Listed are 15 crystals of space group Cm together with their formation energy and maximum zone-centre phonon frequency without LO shift. The numbers come from calculations with MACE-MPA-0, run in MACE. No calculation is behind the mean atomic mass. It is fixed by the composition given in the formula.

```
crystal     formation energy (eV/atom)  max. phonon at Γ, no LO shift (cm⁻¹)  mean atomic mass (u)
Ta3NbC5                        −0.1911                                 627.3                  77.3
YAlGaN3                        −1.1615                                 675.4                  37.9
Zn3HgTeS3                      −0.5047                                 274.8                  77.6
SiGe2PbSe5                     −0.2158                                 267.1                  86.2
ScAl3O6                        −3.1927                                 792.3                  22.2
ZrHfSiGeO8                     −2.8634                                 775.1                  41.5
GaSn11                          0.0346                                 126.6                 114.6
Al3In2CuO8                     −2.2746                                 710.3                  35.9
Ge2Bi2S5                       −0.2662                                 245.2                  80.4
Ga3InSbAs3                     −0.2614                                 241.8                  83.8
GeBi2Te2S2                     −0.1587                                 266.6                 115.7
CsAgH4SO5                      −1.2581                                3241.0                  29.7
MgHg5O6                        −0.7127                                 481.4                  93.6
Al3AsP2                        −0.5783                                 419.3                  36.3
Lu3GaO6                        −3.2609                                 649.7                  69.1
```

The highest maximum zone-centre phonon frequency without LO shift in the table belongs to CsAgH4SO5, at 3241.0 cm⁻¹. At the other end, GaSn11 has the lowest maximum zone-centre phonon frequency without LO shift, at 126.6 cm⁻¹. Crystals with a higher maximum zone-centre phonon frequency without LO shift tend to have a lower mean atomic mass, though the trend has exceptions. MgHg5O6 runs against this trend. Its maximum zone-centre phonon frequency without LO shift is higher than that of Ge2Bi2S5 (481.4 cm⁻¹ against 245.2 cm⁻¹), yet its mean atomic mass is higher (93.6 u against 80.4 u). Among these crystals, 6 contain oxygen. Their mean maximum zone-centre phonon frequency without LO shift is 1108.3 cm⁻¹, while the rest have a mean maximum zone-centre phonon frequency without LO shift of 349.3 cm⁻¹.